## Tantalum vacancies in crystals that contain nitrogen: defect formation energy and outward shift of the neighbours

For 11 tantalum vacancies in crystals that contain nitrogen, we calculated the defect formation energy and outward shift of the neighbours with MACE-MPA-0 in MACE, and the results are gathered in the table below.

```
crystal    crystal structure                                      defect  defect formation energy (eV)  mean outward shift of neighbours (Å)
TaMoN2                 P-3m1                Ta vacancy, cell of 35 atoms                         0.882                                 -0.02
TaW2N3                 P-6m2                Ta vacancy, cell of 23 atoms                         0.970                                 -0.05
TaWN2                   Pmm2  Ta vacancy (site 1 of 2), cell of 23 atoms                         1.476                                  0.04
TaVN2                  P-6m2                Ta vacancy, cell of 35 atoms                         1.524                                  0.06
Ta2NbVN4                  Cm  Ta vacancy (site 1 of 2), cell of 23 atoms                         2.020                                  0.07
Ta4NbN5                P-6m2  Ta vacancy (site 2 of 2), cell of 39 atoms                         2.149                                  0.04
TaNbN2                  Imm2                Ta vacancy, cell of 31 atoms                         2.168                                  0.09
Ta2NbN3                  R32                Ta vacancy, cell of 23 atoms                         2.211                                  0.08
TaWCN                   Pmm2                Ta vacancy, cell of 31 atoms                         2.436                                  0.06
TiTaNb2N4               P3m1                Ta vacancy, cell of 31 atoms                         2.495                                  0.07
HfTaCN                    Cm  Ta vacancy (site 2 of 3), cell of 23 atoms                         4.192                                  0.09
```

The Ta vacancy in HfTaCN has the highest defect formation energy of the table, 4.192 eV. At the other end is the Ta vacancy in TaMoN2, with 0.882 eV. Crystals with a larger outward shift of the neighbours mostly have a higher defect formation energy as well, although this is a tendency rather than a strict rule. Compare the Ta vacancy in TaNbN2 with the Ta vacancy in TiTaNb2N4. Although the outward shift of the neighbours of the Ta vacancy in TaNbN2 (0.09 Å) is larger than that of the Ta vacancy in TiTaNb2N4 (0.07 Å), the defect formation energy of the Ta vacancy in TaNbN2 (2.168 eV) is lower than that of the Ta vacancy in TiTaNb2N4 (2.495 eV). For these energies, the defects are neutral and the pure elements serve as the source and sink of atoms.